This table gives calculated formation energy, Poisson's ratio, density and Young's modulus for 10 crystals that contain copper. The method is PET-MAD-S 1.6, and the program is UPET 0.3.1.

```
crystal     structure  formation energy (eV/atom)  Poisson's ratio  density (g/cm³)  Young's modulus (GPa)
ZrAl4Cu          Cmme                     −0.0571            0.404            4.219                   52.2
TiAl4Cu        I4/mmm                      0.0194            0.290            3.302                   94.7
InCuSeS           P-4                     −0.6022            0.343            5.264                   59.5
Cu2AgSn3         R-3c                      0.0730            0.386            8.110                   52.8
Nb2CuAg          P4mm                      0.1615            0.409            8.991                   76.8
Mg2CuAuF6       Fm-3m                     −2.4689            0.322            5.943                  102.7
Sc4Cu4Se7S       Imm2                     −1.1682            0.411            4.455                   33.6
Ta4Cu3         P6/mmm                      0.0202            0.250           14.290                  263.4
CuInS2          P-4m2                     −0.6606            0.350            4.747                   63.7
Al3Cu4Ag3        P3m1                      0.0128            0.325            7.555                  113.0
```

- The Poisson's ratio ranges from 0.250 for Ta4Cu3 to 0.411 for Sc4Cu4Se7S.
- As a rule, though not without exceptions, a higher Poisson's ratio goes with a lower Young's modulus in this table.
- Nb2CuAg and InCuSeS go against the tendency. With 0.409 against 0.343, the Poisson's ratio of Nb2CuAg is higher, while its Young's modulus, 76.8 GPa, is higher than that of InCuSeS, 59.5 GPa.